### Crystals that contain oxygen: minimum direct gaps

Below are calculated minimum direct gaps for 8 crystals that contain oxygen. The values come from PBE0+D3(BJ)-ATM calculations run in the unnamed code. Before these calculations, all structures were relaxed with PBE. The column for mean atomic mass is derived from the formula alone.

```
crystal	structure	mean atomic mass (u)	minimum direct gap (eV)
YPO4	I4_1/amd	31	8.537
LaPO4	I4_1/amd	39	7.961
ScPO4	I4_1/amd	23	7.648
ZrHfO4	P-4m2	56	6.753
BaSrHf2O6	Pmm2	68	6.034
SnSe2O6	P2_1/c	41	5.619
TiSe2O6	P2_1/c	34	4.794
BaSrCa2Ti4O12	I4/mmm	34	4.037
```

The minimum direct gap ranges from 4.037 eV for BaSrCa2Ti4O12 to 8.537 eV for YPO4. There is no clear relation between mean atomic mass and minimum direct gap in this table.